For 14 crystals with the cubic Laves structure I computed mean nearest-neighbour distance and density of states near the Fermi level at the PBE level in CP2K. The table gives the values.

```
crystal  mean nearest-neighbour distance (Å)  DOS within 0.2 eV of the Fermi level (states/eV per atom)
TaCu2                                  2.593                                                       1.83
NbCo2                                  2.519                                                       1.64
TaCo2                                  2.512                                                       1.62
Ru2Mo                                  2.670                                                       1.42
ZrCo2                                  2.582                                                       1.32
Ru2W                                   2.664                                                       1.32
ZrIr2                                  2.774                                                       0.96
LaAl2                                  3.056                                                       0.65
ScAl2                                  2.830                                                       0.60
YAl2                                   2.942                                                       0.58
LaNi2                                  2.774                                                       0.58
Cd2Bi                                  3.201                                                       0.45
Ga2Pb                                  3.104                                                       0.44
HfAl2                                  2.789                                                       0.33
```

The mean nearest-neighbour distance and the density of states near the Fermi level tend to move in opposite directions: a larger mean nearest-neighbour distance usually comes with a lower density of states near the Fermi level. An exception is LaAl2: its mean nearest-neighbour distance (3.056 Å) is larger than that of HfAl2 (2.789 Å), yet its density of states near the Fermi level (0.65 states/eV per atom) is higher than that of HfAl2 (0.33 states/eV per atom). I also find the tendency broken by TaCu2 and TaCo2. The mean nearest-neighbour distance of TaCu2 is larger, 2.593 Å compared with 2.512 Å, but its density of states near the Fermi level of 1.83 states/eV per atom is higher than the 1.62 states/eV per atom of TaCo2. I find the largest mean nearest-neighbour distance for Cd2Bi (3.201 Å) and the smallest for TaCo2 (2.512 Å).